Computed formation energy, volume per atom and bulk modulus, crystals that contain silver

Calculated values of formation energy, volume per atom and bulk modulus follow for 9 crystals that contain silver. Method: PET-OMAD-S. Program: UPET.

```
crystal        structure  formation energy (eV/atom)  volume per atom (Å³)  bulk modulus (GPa)
CdAgSb      half-Heusler                       0.015                  23.4                67.5
Al2Ag2Se3S            C2                      -0.614                  23.1                40.1
InAgS2             I-42d                      -0.431                  23.9                60.7
LiAg           CsCl type                      -0.183                  15.0                48.0
Cu3AgI4            P-43m                      -0.252                  28.1                43.5
K3AgCl4            Pm-3m                      -1.532                  27.2                26.8
Ag3Au         Cu3Au type                      -0.040                  16.6               122.8
Li2AgGe          Heusler                      -0.248                  14.5                51.5
GaInAg2Te4           I-4                      -0.210                  31.6                43.5
```

Of the crystals listed, Ag3Au has the highest bulk modulus (122.8 GPa). The lowest belongs to K3AgCl4 (26.8 GPa). As a rule, though with exceptions, a crystal with a higher formation energy here also has a higher bulk modulus. GaInAg2Te4 and InAgS2 are an exception. The formation energy of GaInAg2Te4, -0.210 eV/atom, exceeds that of InAgS2, -0.431 eV/atom, yet the bulk modulus of GaInAg2Te4 is lower: 43.5 GPa against 60.7 GPa.